# Results for crystals of space group P4/mmm: lattice parameter a, elastic constant C44, elastic constant C33 and shear modulus

The table below lists the lattice parameter a, elastic constant C44, elastic constant C33 and shear modulus of 8 crystals of space group P4/mmm, calculated with optPBE-vdW in VASP.

| crystal | a (Å) | C44 (GPa) | C33 (GPa) | shear modulus (GPa) |
|---|---|---|---|---|
| InNi2Au | 4.07 | 76.1 | 169.45 | 54 |
| MnIn2 | 4.72 | 28.4 | 146.63 | 36 |
| InAg2Au | 4.19 | 22.5 | 97.26 | 17 |
| MnGa2 | 4.29 | 59.5 | 264.20 | 60 |
| MnAl2 | 4.26 | 68.3 | 287.15 | 71 |
| InAuPd2 | 4.20 | 65.0 | 176.64 | 49 |
| InCu2Au | 4.19 | 46.3 | 112.72 | 27 |
| SrAgO2 | 4.25 | 24.3 | 132.94 | 48 |

Of all crystals in the table, MnAl2 has the highest shear modulus (71 GPa), and InAg2Au has the lowest shear modulus (17 GPa). In most cases, the crystals whose elastic constant C33 is higher are also those whose shear modulus is higher.

MnIn2 and SrAgO2 go against this tendency. The elastic constant C33 is 146.63 GPa for MnIn2 and 132.94 GPa for SrAgO2, so it is higher for MnIn2, but the shear modulus of MnIn2 is lower: 36 GPa compared with 48 GPa. Averaged over the 5 crystals that contain indium, the shear modulus comes to 37 GPa. The other crystals average 60 GPa.